## Table of density and formation energy for crystals of space group I4/mcm

The table lists the density and formation energy of 13 crystals of space group I4/mcm, calculated with PBE in VASP.

```
crystal,density (g/cm³),formation energy (eV/atom)
Ni2Ir,12.67,0.36
CuRh2,10.74,0.28
AlTlH4,5.36,0.12
ZnPb2,9.96,0.06
CdPbTe2,7.74,-0.29
InTlTe2,6.87,-0.37
Sr5Si3,3.35,-0.40
Ca5Si3,2.19,-0.49
MnCdO3,6.76,-1.35
MgSnO3,5.19,-1.74
CsAgF3,5.27,-1.89
BaCu2B2O6,4.04,-1.92
CrCdF4,4.98,-2.21
```

The formation energy and the density tend to rise together. Sr5Si3 and CsAgF3 run against this tendency. Sr5Si3 has the higher formation energy, -0.40 eV/atom against -1.89 eV/atom, but its density, 3.35 g/cm³, is lower than the 5.27 g/cm³ of CsAgF3.

Another counterexample: the formation energy is higher for Ca5Si3 (-0.49 eV/atom) than for CrCdF4 (-2.21 eV/atom), whereas the density is lower for Ca5Si3 (2.19 g/cm³) than for CrCdF4 (4.98 g/cm³). Highest value of density: Ni2Ir, 12.67 g/cm³. Lowest value: Ca5Si3, 2.19 g/cm³.